The table below holds electron affinity and minimum direct gap for 9 films that contain oxygen. All values were calculated with HSE06 using the unnamed plane-wave code. Input structures: relaxed with PBEsol.

```
crystal         crystal structure    film  electron affinity (eV)  minimum direct gap (eV)
PbO2(100)                    Pbcn  10.1 Å                     7.7                      1.0
MgPbO3(11-20)                 R3c  10.8 Å                     5.9                      2.1
NbAlO4(100)                  P2_1   9.7 Å                     4.6                      4.0
Mg2ZnO3(11-20)              P-3m1   4.5 Å                     3.2                      1.9
Ca4As2O(100)               I4/mmm  11.2 Å                     2.7                      0.3
Na3VO4(100)                 I-42m  12.5 Å                     2.6                      3.9
KLaHf2O6(100)               I-42m  11.4 Å                     1.6                      5.3
Sc2O3(11-20)                P-3m1  10.1 Å                     1.3                      4.4
Sr2ZrHfO6(100)               I4/m   5.7 Å                     1.3                      5.1
```

In most rows a larger minimum direct gap goes with a smaller electron affinity. Counterexample: minimum direct gap of MgPbO3(11-20) is larger than that of Ca4As2O(100) (2.1 eV, 0.3 eV), yet the electron affinity of MgPbO3(11-20) is larger (5.9 eV, 2.7 eV).